This table gives calculated values of the density of states near the Fermi level, elastic constant C12, transverse speed of sound and elastic constant C44 for 19 crystals of space group P3m1. All calculations were carried out with PBEsol in the unnamed plane-wave code.

\begin{tabular}{lrrrr}
\hline
crystal & DOS within 0.2 eV of the Fermi level (states/eV per atom) & C12 (GPa) & transverse speed of sound (km/s) & C44 (GPa) \\
\hline
Al2InBiAs2 & 0.2 & 33.5 & 1.9 & 14.39 \\
Al2GaBiAs2 & 0.0 & 39.3 & 2.4 & 26.84 \\
Ti3Al2RuN2 & 0.6 & 95.5 & 4.3 & 105.30 \\
Ti3TaAl2N2 & 0.4 & 104.4 & 4.4 & 141.25 \\
Ti2AlPt & 0.8 & 117.5 & 2.7 & 71.32 \\
Zr2VCN2 & 0.4 & 133.1 & 4.9 & 195.37 \\
Ta3VN2 & 0.4 & 133.6 & 3.1 & 121.03 \\
Zr2NbCN2 & 0.3 & 143.4 & 4.8 & 207.34 \\
ZrHfTiN3 & 0.3 & 144.3 & 4.3 & 204.30 \\
Ta3MoN2 & 0.5 & 145.1 & 2.9 & 114.69 \\
Ta2V2CN & 0.4 & 146.3 & 3.4 & 101.97 \\
CuAuPd2 & 0.8 & 158.6 & 2.0 & 44.41 \\
HfCuN2 & 0.9 & 160.2 & 2.8 & 46.37 \\
ZrHfNb2N4 & 0.3 & 168.5 & 4.2 & 143.96 \\
TiCoN2 & 0.5 & 186.7 & 4.1 & 73.42 \\
CuPtIrRu & 1.0 & 187.4 & 2.6 & 67.52 \\
TiNb2MoN4 & 0.4 & 199.8 & 5.2 & 231.89 \\
TiNbMo2N4 & 0.4 & 207.4 & 5.2 & 232.15 \\
TaNb4CN4 & 0.3 & 227.4 & 4.7 & 198.88 \\
\hline
\end{tabular}

If the crystals are compared in pairs, the one with the higher transverse speed of sound usually also has the higher elastic constant C44. The trend does not hold everywhere. Compare TiCoN2 and Ta3MoN2, with a transverse speed of sound of 4.1 km/s and 2.9 km/s respectively. Although TiCoN2 has the higher transverse speed of sound, its elastic constant C44 of 73.42 GPa is lower than the 114.69 GPa found for Ta3MoN2. The 14 crystals that contain nitrogen have a mean transverse speed of sound of 4.2 km/s, compared with 2.3 km/s for the others.

Bear in mind that these calculations say nothing about whether every crystal here can be synthesised. Some are known only as computed structures.